Band gaps for a set of crystals of space group R-3m that contain bromine

The table lists band gaps for 6 crystals of space group R-3m that contain bromine, calculated with SCAN in VASP. The geometries were taken from a previous relaxation with r2SCAN. Mean atomic mass is given for reference and is fixed by the formula of each crystal.

```json
[
  {"crystal": "Ba2BrN", "band gap (eV)": 1.3, "mean atomic mass (u)": 92.14},
  {"crystal": "NaAuBr2", "band gap (eV)": 1.2, "mean atomic mass (u)": 94.94},
  {"crystal": "CuAuBr2", "band gap (eV)": 0.0, "mean atomic mass (u)": 105.08},
  {"crystal": "K2SeBr3Cl3", "band gap (eV)": 2.2, "mean atomic mass (u)": 55.91},
  {"crystal": "AgAuBr2", "band gap (eV)": 0.0, "mean atomic mass (u)": 116.16},
  {"crystal": "LiAuBr2", "band gap (eV)": 1.1, "mean atomic mass (u)": 90.93}
]
```

Crystals with a higher mean atomic mass tend to have a smaller band gap. The tendency does not hold for Ba2BrN compared with LiAuBr2. With mean atomic mass values of 92.14 u and 90.93 u, their band gaps are 1.3 eV and 1.1 eV, so the band gap of Ba2BrN is larger.